## Crystals that contain platinum compared by density and mean nearest-neighbour distance

This section collects density and mean nearest-neighbour distance for 15 crystals that contain platinum. The values are results of SCAN calculations carried out with VASP. The mean atomic mass requires no calculation of the crystal. It is obtained from the formula alone.

```
crystal           structure  mean atomic mass (u)  density (g/cm³)  mean nearest-neighbour distance (Å)
AgPt3            Cu3Au type                   173           18.968                                 2.78
PtSi                  P2_13                   112           12.723                                 2.42
Cu2Pt          antifluorite                   107           11.627                                 2.46
PtSi                  I-4m2                   112           12.261                                 2.45
CaPtB2O6                R-3                    35            5.521                                 1.54
AlCuPt                 Fmmm                    95           10.275                                 2.45
AuPt                 P4/mmm                   196           20.496                                 2.79
ScPt3            Cu3Au type                   158           17.213                                 2.78
Al3Pt2                P-3m1                    94           10.042                                 2.51
YPtSn          half-Heusler                   134            9.423                                 2.85
NiPt2Ru              P4/mmm                   137           17.150                                 2.65
Ti2Pt          antifluorite                    97            8.669                                 2.63
CoNi6Pt                R-3m                    76           11.268                                 2.38
LiIn2Pt             Heusler                   108           10.585                                 2.80
Ti2Al2Cu2PtIr         P-4m2                    83           10.008                                 2.61
```

The mean atomic mass and the density tend to rise together: a higher mean atomic mass usually comes with a higher density. Not every pair follows the rule. For YPtSn the mean atomic mass is 134 u and for CoNi6Pt it is 76 u, yet the density of YPtSn (9.423 g/cm³) is lower than that of CoNi6Pt (11.268 g/cm³). The lower density of YPtSn comes entirely from the room its atoms occupy. Its volume per atom is 23.65 Å³, whereas that of CoNi6Pt is 11.17 Å³, and this more than offsets the heavier atoms of YPtSn, because density is mean atomic mass divided by volume per atom.